# Formation energy, density, mean nearest-neighbour distance and band gap in crystals of space group I-42d, computed values

Each row is one of 8 crystals of space group I-42d. The columns give the formation energy, density, mean nearest-neighbour distance and band gap. These are calculated values (AM05, VASP). Expect the AM05 band gaps to be somewhat smaller than measured values.

```
crystal  formation energy (eV/atom)  density (g/cm³)  mean nearest-neighbour distance (Å)  band gap (eV)
CdSiAs2                     −0.1078             5.05                                2.437          0.613
LiAlSe2                     −1.0389             3.41                                2.441          3.063
Ga2GeSe                     −0.2714             5.08                                2.458          0.342
SiSnAs2                      0.0885             5.29                                2.498          0.000
SiPbAs2                      0.0421             6.57                                2.519          0.000
CdSnAs2                     −0.1071             5.60                                2.634          0.000
GaAgTe2                     −0.2506             5.96                                2.671          0.286
GaAuTe2                     −0.2041             7.29                                2.672          0.000
```

Crystals with a higher density tend to have a smaller band gap. Not all crystals follow it. GaAgTe2 has a higher density than SiSnAs2, 5.96 g/cm³ versus 5.29 g/cm³. Its band gap, however, is larger: 0.286 eV versus 0.000 eV.